## Defect formation energy, maximum shift of a host atom and gap between filled and empty levels of point defects in crystals that contain oxygen

Calculations with PBEsol in the unnamed plane-wave code gave the defect formation energy, maximum shift of a host atom and gap between filled and empty levels of the 18 point defects in crystals that contain oxygen listed here.

| crystal | crystal structure | defect | defect formation energy (eV) | max. shift of a host atom (Å) | gap between filled and empty levels (eV) |
|---|---|---|---|---|---|
| GeSnO4 | Cmmm | Li interstitial, cell of 25 atoms | −0.525 | 0.20 | 0.000 |
| ScFeBi2O6 | R3 | Fe-on-Bi antisite (site 2 of 2), cell of 30 atoms | 1.674 | 0.33 | 0.433 |
| Si2GeSnO8 | Imm2 | H interstitial, cell of 37 atoms | 1.883 | 0.27 | 0.000 |
| BaSc2Se4O12 | P-1 | Se interstitial, cell of 39 atoms | 2.173 | 0.59 | 2.312 |
| SiGeSn2O8 | Cmm2 | O interstitial, cell of 49 atoms | 2.500 | 0.52 | 1.589 |
| Sn3PbO4 | – | Sn vacancy (site 1 of 2), sheet, cell of 31 atoms | 3.022 | 0.36 | 0.305 |
| SrTiGeO5 | P2_1/c | O vacancy (site 3 of 5), cell of 31 atoms | 3.516 | 0.27 | 2.218 |
| YNbO4 | P2/c | Cu interstitial, cell of 25 atoms | 3.992 | 0.16 | 0.000 |
| Zn2SiO4 | I-42d | Si interstitial, cell of 29 atoms | 4.020 | 1.29 | 1.136 |
| Al2Ga2GeO8 | C2/m | Ge interstitial, cell of 27 atoms | 4.497 | 1.93 | 0.999 |
| CaCdSi2O6 | C2/c | Cd-on-Ca antisite, cell of 40 atoms | 4.599 | 0.15 | 3.159 |
| HfTiPb2O6 | Pmm2 | O vacancy (next to 1 Hf and 1 Ti), cell of 39 atoms | 5.035 | 0.21 | 0.690 |
| MgTiO3 | C2/m | O vacancy (4-fold site), cell of 29 atoms | 5.674 | 0.10 | 0.522 |
| Ba2LaSbO6 | R-3 | Sb-on-La antisite, cell of 40 atoms | 5.897 | 0.13 | 2.397 |
| ZrTiO4 | P2/c | O vacancy (next to 1 Ti and 2 Zr), cell of 35 atoms | 5.985 | 0.13 | 0.000 |
| YScSiO5 | C2 | O vacancy (site 2 of 10), cell of 31 atoms | 6.595 | 0.07 | 1.122 |
| Al2O3 | C2/m | O vacancy (site 2 of 3), cell of 29 atoms | 6.734 | 0.20 | 3.451 |
| CaCO3 | R-3c | Ca vacancy, cell of 39 atoms | 9.936 | 0.18 | 0.000 |

No clear relation between gap between filled and empty levels and defect formation energy was seen in this table. Only neutral defects were considered, with energies for atoms exchanged with the pure elements.